How crystals that contain platinum compare in Young's modulus and elastic constant C11

For 12 crystals that contain platinum, we calculated the Young's modulus and elastic constant C11. The calculations used PET-OMat-S and were carried out in UPET.

```
crystal              Young's modulus (GPa)  C11 (GPa)
NiPd2PtGe2 (P-6m2)                   91.93        240
Al4Co2NiPt (P4/mmm)                 180.86        251
PtPb (NiAs type)                     62.49         93
Al6CoPtRh4 (P4/mmm)                 192.23        270
MnFePt6 (Fm-3m)                     203.46        271
NiPtF6 (R-3)                         65.82         63
Ni3PtRu4 (P4/mmm)                   294.57        370
Cr2Pt2SnSb (R3m)                     77.85        155
NiCu6Pt (P-6m2)                     137.54        237
AlPtIr (P3m1)                       242.68        354
Co6Pt2SiGe3 (P3m1)                   83.29        256
Li2InPt (F-43m)                      55.28         81
```

Crystals with a higher Young's modulus tend to have a higher elastic constant C11 as well. NiCu6Pt and Co6Pt2SiGe3 go against this tendency. NiCu6Pt has the higher Young's modulus, 137.54 GPa against 83.29 GPa. Yet its elastic constant C11 is lower, 237 GPa against 256 GPa. The elastic constant C11 is highest for Ni3PtRu4 (370 GPa) and lowest for NiPtF6 (63 GPa).